For 7 crystals of space group P6_3/mmc, the formation energy and maximum atomic spin moment have been calculated with PBE, using VASP 6.6.1. The results are collected in the table below.

```
crystal       formation energy (eV/atom)  max. spin moment of an atom (μB)
Zr2VMo3                            −0.12                              0.00
Hf9Fe3WP                           −0.28                              1.36
Zn5Al2Co6                          −0.07                              1.28
Hf2Mn3Al                           −0.32                              0.00
Li2In3Co6Pd2                        0.01                              1.60
Zr9Cr4Ni                           −0.03                              0.32
Mn6Bi4C                             0.23                              3.14
```

Of the crystals in the table, Mn6Bi4C has the highest formation energy, at 0.23 eV/atom, and Hf2Mn3Al the lowest, at −0.32 eV/atom. A higher formation energy is, for the most part, accompanied by a larger maximum atomic spin moment. One departure from the trend concerns Zr9Cr4Ni and Hf9Fe3WP. With a formation energy of −0.03 eV/atom, Zr9Cr4Ni lies above Hf9Fe3WP at −0.28 eV/atom, but its maximum atomic spin moment, 0.32 μB, is smaller than that of Hf9Fe3WP, 1.36 μB.